**Density, volume per atom and formation energy of crystals of space group R3**

The table holds 13 crystals of space group R3. It lists their density, volume per atom and formation energy. UPET 0.3.1 was used to compute these with PET-OMat-S. Unlike the other values, the mean atomic mass is not computed. It comes from the formula alone.

| crystal | density (g/cm³) | mean atomic mass (u) | volume per atom (Å³) | formation energy (eV/atom) |
|---|---|---|---|---|
| GaIn3S6 | 4.6 | 60.65 | 21.843 | -0.5042 |
| MnBe3CdAu3 | 11.3 | 98.16 | 14.483 | -0.0053 |
| Pd4Se7S | 6.9 | 84.21 | 20.276 | -0.2556 |
| Ru3MoGe4 | 9.6 | 86.21 | 14.941 | -0.1926 |
| Co3IrSi3Ge | 9.1 | 65.74 | 12.005 | -0.4828 |
| NiIr3Si4 | 11.8 | 93.46 | 13.149 | -0.5483 |
| Si7C | 2.7 | 26.08 | 15.938 | 0.2707 |
| V3Al3As8 | 3.9 | 59.51 | 25.364 | 0.0166 |
| TaNb5P6 | 5.9 | 69.28 | 19.559 | -0.1253 |
| InAu4Sn | 13.7 | 170.23 | 20.639 | -0.1162 |
| Pt4SiGe3 | 13.0 | 128.29 | 16.397 | -0.3763 |
| Mg2ZrHfS6 | 4.0 | 51.07 | 21.185 | -1.4740 |
| AlGa5P6 | 3.7 | 46.79 | 20.901 | -0.4491 |

The density ranges from 2.7 g/cm³ to 13.7 g/cm³. The low end is Si7C. The high end is InAu4Sn. Crystals with a higher mean atomic mass mostly have a higher density as well. This is a tendency, not a strict rule. Compare MnBe3CdAu3 with NiIr3Si4. The mean atomic mass is higher for MnBe3CdAu3, at 98.16 u against 93.46 u. The density of MnBe3CdAu3, 11.3 g/cm³, is nevertheless lower than that of NiIr3Si4, 11.8 g/cm³. Compare MnBe3CdAu3 with NiIr3Si4. Each atom of MnBe3CdAu3 occupies 14.483 Å³. Each atom of NiIr3Si4 occupies 13.149 Å³. This difference more than makes up for the heavier atoms of MnBe3CdAu3. It is the reason MnBe3CdAu3 is less dense. Among the crystals here, 3 contain germanium. For these, the density averages 10.6 g/cm³. For all others it averages 6.9 g/cm³.